For 8 crystals of space group Cm, the maximum zone-centre phonon frequency without LO shift and Young's modulus were calculated with MACE-MPA-0+D3(BJ), using MACE, and are collected in the following table.

```
crystal,"max. phonon at Γ, no LO shift (cm⁻¹)",Young's modulus (GPa)
Sc2HfSiO7,987,115.15
Mg2TiSiO6,893,168.15
Al8Se7S,434,47.10
TaNb2P3,346,336.01
Ga8Se7S,307,52.28
Ga4TeSe3,284,49.42
In8Se7S,264,37.11
BiSb3Se6,204,42.47
```

The highest maximum zone-centre phonon frequency without LO shift in the table is found for Sc2HfSiO7 (987 cm⁻¹), and the lowest for BiSb3Se6 (204 cm⁻¹). The Young's modulus and the maximum zone-centre phonon frequency without LO shift broadly rise together: the crystals with a higher Young's modulus mostly have a higher maximum zone-centre phonon frequency without LO shift. This does not hold for TaNb2P3 and Sc2HfSiO7. The Young's modulus of TaNb2P3 is higher (336.01 GPa against 115.15 GPa), but its maximum zone-centre phonon frequency without LO shift is lower, at 346 cm⁻¹ against 987 cm⁻¹. When one element is exchanged for heavier members of the same group, as in Al8Se7S 434 cm⁻¹, Ga8Se7S 307 cm⁻¹, In8Se7S 264 cm⁻¹, the maximum zone-centre phonon frequency without LO shift falls at each step. For the 5 crystals that contain selenium, the mean maximum zone-centre phonon frequency without LO shift is 299 cm⁻¹. For the remaining ones, it is 742 cm⁻¹.